Values of defect formation energy and density of states near the Fermi level across manganese vacancies

This table holds the defect formation energy and density of states near the Fermi level for 6 manganese vacancies. None of it is measured: the numbers were computed with PBEsol, using GPAW 26.7.0.

| crystal | crystal structure | defect | defect formation energy (eV) | DOS within 0.4 eV of the Fermi level (states/eV per atom) |
|---|---|---|---|---|
| MnGaCo2 | Heusler | Mn vacancy, cell of 31 atoms | 2.539 | 0.920 |
| Mn3Ga | I4/mmm | Mn vacancy (site 1 of 2), cell of 31 atoms | 1.571 | 0.904 |
| MnFeNi3Pd3 | P-4m2 | Mn vacancy, cell of 31 atoms | 1.728 | 0.825 |
| MnAl2Mo3 | P4mm | Mn vacancy, cell of 23 atoms | 2.257 | 0.779 |
| SrMn2P2 | P-3m1 | Mn vacancy, cell of 29 atoms | 1.495 | 0.749 |
| CaMnSi | P4/nmm | Mn vacancy, cell of 23 atoms | 1.411 | 0.747 |

The density of states near the Fermi level ranges from 0.747 states/eV per atom for the Mn vacancy in CaMnSi up to 0.920 states/eV per atom for the Mn vacancy in MnGaCo2. If you sort by density of states near the Fermi level, you will see the defect formation energy climb along with it for most of the crystals, though not for every one. Take the Mn vacancy in Mn3Ga (density of states near the Fermi level 0.904 states/eV per atom, defect formation energy 1.571 eV) and the Mn vacancy in MnAl2Mo3 (density of states near the Fermi level 0.779 states/eV per atom, defect formation energy 2.257 eV). The first has the higher density of states near the Fermi level, but its defect formation energy is lower, which goes against the trend. The defect energies refer to neutral defects, with atoms exchanged with the pure elements.